### Calculated minimum direct gaps for crystals that contain mercury

The minimum direct gaps of 6 crystals that contain mercury follow. They were calculated with VASP 6.6.1, using G0W0@r2SCAN. The geometries come from an earlier relaxation with HSE06+D3. The mean atomic mass is not a calculated result. It follows from the formula.

<table>
<tr><th>crystal</th><th>structure</th><th>minimum direct gap (eV)</th><th>mean atomic mass (u)</th></tr>
<tr><td>HgS</td><td>P3_221</td><td>2.8</td><td>116</td></tr>
<tr><td>HgO</td><td>Pnma</td><td>3.1</td><td>108</td></tr>
<tr><td>HgI</td><td>I4/mmm</td><td>3.2</td><td>164</td></tr>
<tr><td>HgF</td><td>I4/mmm</td><td>4.3</td><td>110</td></tr>
<tr><td>GaHgCl4</td><td>P-1</td><td>5.4</td><td>69</td></tr>
<tr><td>HgCl2</td><td>Pnma</td><td>5.5</td><td>90</td></tr>
</table>

In most cases a higher mean atomic mass goes with a smaller minimum direct gap. This is a tendency, not a law. Not every pair fits. For HgI the mean atomic mass is 164 u and the minimum direct gap is 3.2 eV. For HgS they are 116 u and 2.8 eV. The minimum direct gap of HgI is larger, although its mean atomic mass is higher.

HgO and HgF have nearly the same mean atomic mass: 108 u and 110 u. Their minimum direct gap differs clearly: 3.1 eV and 4.3 eV. The minimum direct gap is largest for HgCl2, 5.5 eV, and smallest for HgS, 2.8 eV.